This entry records the formation energy and band gap of 13 crystals that contain zinc. The values came from rev-vdW-DF2 calculations run in CP2K 2026.2. The mean atomic mass in the table was not calculated in these runs. It follows from the formula.

| crystal | structure | formation energy (eV/atom) | mean atomic mass (u) | band gap (eV) |
|---|---|---|---|---|
| ZnAl2Se4 | I-4 | -0.8491 | 62 | 2.113 |
| CdZnS2 | P3m1 | -0.8050 | 60 | 1.144 |
| ZnS | P6_222 | -0.7703 | 49 | 1.321 |
| Zn2Cd2SeS3 | P3m1 | -0.7535 | 66 | 0.930 |
| ZnS | NiAs type | -0.6308 | 49 | 0.294 |
| Zn3HgTe2S2 | P3m1 | -0.5073 | 90 | 0.000 |
| Hf4ZnAl6Ag | C2/m | -0.4394 | 87 | 0.000 |
| ZnTe | zinc blende | -0.4241 | 96 | 0.939 |
| ZnCd2Te3 | I-4m2 | -0.3972 | 112 | 0.603 |
| Cu2ZnSnSe4 | I-4 | -0.3485 | 78 | 0.000 |
| Zn3SnTe4 | P4/mmm | -0.1794 | 103 | 0.000 |
| Mg2ZnAg | Heusler | -0.1437 | 55 | 0.000 |
| Mg3Zn | Cu3Au type | -0.0039 | 35 | 0.000 |

The formation energy was highest for Mg3Zn (-0.0039 eV/atom) and lowest for ZnAl2Se4 (-0.8491 eV/atom). In most cases, a crystal with a higher formation energy showed a smaller band gap. One case ran the other way: ZnTe, with the higher formation energy (-0.4241 eV/atom against -0.6308 eV/atom for ZnS (NiAs type)), had a band gap of 0.939 eV, larger than the 0.294 eV of ZnS (NiAs type). ZnCd2Te3 and Zn3HgTe2S2 also went against the trend. ZnCd2Te3 had the higher formation energy of the two (-0.3972 eV/atom against -0.5073 eV/atom), but its band gap was larger, at 0.603 eV against 0.000 eV for Zn3HgTe2S2. The 5 crystals that contain sulfur had a mean formation energy of -0.6934 eV/atom. The others had a mean of -0.3482 eV/atom.